Results for crystals of the Cu3Au type: density, lattice parameter a and Fermi velocity

We ran r2SCAN+rVV10 calculations in VASP 6.6.1 for 8 crystals of the Cu3Au type, and the table shows the resulting density, lattice parameter a and Fermi velocity.

```
crystal  density (g/cm³)  a (Å)  mean Fermi velocity (×10⁵ m/s)
LaPd3             10.381   4.18                            7.76
YPd3               9.945   4.08                            4.70
LuPd3             12.445   4.04                            4.47
Al3Ag              4.805   4.03                           13.53
Ti3Cu              5.581   3.95                            1.62
MgPd3              9.480   3.92                            3.32
VIr3              18.839   3.81                            5.19
InCu3              9.261   3.80                           11.83
```

We see no clear connection between lattice parameter a and density across these crystals. Of the crystals in the table, 4 contain palladium. Their mean lattice parameter a is 4.05 Å, while the rest average 3.90 Å. The lattice parameter a spans from 3.80 Å for InCu3 up to 4.18 Å for LaPd3. For VIr3 and InCu3 the lattice parameter a is almost the same (3.81 Å versus 3.80 Å), yet the density of VIr3 is 18.839 g/cm³ and that of InCu3 is 9.261 g/cm³.